### Basal-plane phonon-limited resistivity at 300 K and lattice parameter c of crystals of the CdI2 type

So we have 14 crystals of the CdI2 type. For each, the table shows the basal-plane phonon-limited resistivity at 300 K and lattice parameter c, calculated with r2SCAN. The code was the unnamed code.

```
crystal,basal-plane phonon-limited resistivity at 300 K (μΩ cm),c (Å)
PtRu2,8.50,6.686
Ta2C,15.24,4.943
TiMo2,16.66,2.806
NiTe2,25.03,5.411
PdTe2,22.27,5.265
Zr2C,20.22,5.452
TaMo2,4.98,2.799
V2C,24.32,4.503
Hf2C,21.41,5.302
Al2Cu,4.07,6.202
TaRe2,13.70,2.764
RhRu2,7.90,6.571
CuPt2,6.13,6.613
SiTe2,70.22,7.089
```

Which crystal has the highest basal-plane phonon-limited resistivity at 300 K? That's SiTe2, at 70.22 μΩ cm. The lowest belongs to Al2Cu, at 4.07 μΩ cm. The basal-plane phonon-limited resistivity at 300 K doesn't tell you much about the lattice parameter c here. They aren't related in any clear way.